The following table holds the mean nearest-neighbour distance and formation energy of 17 crystals that contain titanium. The values come from calculations in UPET with PET-MAD-S 1.6. The mean atomic mass is taken from the formula, not calculated.

```
crystal             mean nearest-neighbour distance (Å)  formation energy (eV/atom)  mean atomic mass (u)
Ti3Ta2Al11 (P4mm)                                2.7585                      -0.383                  50.1
TiMo (Imma)                                      2.6786                      -0.168                  71.9
TiMo (Pmm2)                                      2.6678                      -0.110                  71.9
Ti3Pd (Pm-3n)                                    2.5981                      -0.355                  62.5
Ti3NbSi4 (Pmmm)                                  2.5928                      -0.481                  43.6
TiTaSi2 (Pmmm)                                   2.5803                      -0.367                  71.2
ZrTiSi4 (Pmmn)                                   2.5266                      -0.594                  41.9
Hf3TiAl2C2 (P-3m1)                               2.3948                      -0.786                  82.7
TiCu4GeSe6 (Cm)                                  2.3869                      -0.487                  70.7
TiAlMoC (P-3m1)                                  2.2716                      -0.511                  45.7
HfTiNbN3 (P3m1)                                  2.1732                      -1.695                  60.2
TiMoC2 (R-3m)                                    2.1620                      -0.547                  42.0
Ti2NbN3 (C2/m)                                   2.1172                      -1.710                  38.4
Ti2C (R-3m)                                      2.1075                      -0.786                  35.9
Ti3C2 (P6_3/mmc)                                 2.0907                      -0.802                  33.5
Ti2VCN2 (C2)                                     2.0762                      -1.479                  31.1
Ti4C3 (R-3m)                                     2.0739                      -0.682                  32.5
```

As a tendency, the crystals with the higher formation energies also have the larger mean nearest-neighbour distances. The tendency does not hold for Ti4C3 compared with HfTiNbN3. Although the formation energy of Ti4C3 is higher, at -0.682 eV/atom against -1.695 eV/atom, its mean nearest-neighbour distance of 2.0739 Å is smaller than the 2.1732 Å of HfTiNbN3. In the table, the mean nearest-neighbour distance of Ti3Ta2Al11 (2.7585 Å) is the largest, and that of Ti4C3 (2.0739 Å) the smallest.